We calculated the elastic constant C11, maximum zone-centre phonon frequency without LO shift and elastic constant C12 of 14 crystals of space group P4/mmm that contain sulfur. The method was PET-OMAD-S. The program was UPET. The results are collected in the table below.

```
crystal    C11 (GPa)  max. phonon at Γ, no LO shift (cm⁻¹)  C12 (GPa)
Pb4Te2SeS     125.72                                   100        5.9
Ca2CdSnS4     136.73                                   257       23.6
NaLiSc2S4     147.58                                   387       31.6
Ca2CdCuS4     144.02                                   328       32.9
CaHf2W2S6     270.45                                   395       39.0
Ga2TeS        101.43                                   197       45.0
InTlSeS        72.16                                   168       45.1
MgHgS2        124.89                                   278       52.9
CaPbS2         96.90                                   183       54.0
BeHgS2        144.09                                   351       64.8
Ge4Se3S       105.88                                   187       71.3
Ge2SeS        110.53                                   117       72.1
YPbPS         126.77                                   210       76.3
GeSnS2        104.32                                   164       78.9
```

Which crystal has the highest maximum zone-centre phonon frequency without LO shift? The answer is CaHf2W2S6, with 395 cm⁻¹. The lowest maximum zone-centre phonon frequency without LO shift is found for Pb4Te2SeS, with 100 cm⁻¹. There is a tendency in the table. Crystals with a higher maximum zone-centre phonon frequency without LO shift generally show a higher elastic constant C11. It holds for most crystals, but not necessarily for all. Not every crystal follows this trend. Compare Ga2TeS with Pb4Te2SeS. Ga2TeS has the higher maximum zone-centre phonon frequency without LO shift of the two, 197 cm⁻¹ against 100 cm⁻¹. Yet its elastic constant C11 is lower, 101.43 GPa against 125.72 GPa. The same kind of exception appears with CaPbS2 and Ge2SeS. With 183 cm⁻¹, CaPbS2 has the higher maximum zone-centre phonon frequency without LO shift of the two, since Ge2SeS has 117 cm⁻¹. Its elastic constant C11, however, is lower. It is 96.90 GPa for CaPbS2 and 110.53 GPa for Ge2SeS. Take the 4 crystals that contain selenium. Their maximum zone-centre phonon frequency without LO shift averages 143 cm⁻¹. The other crystals average 275 cm⁻¹.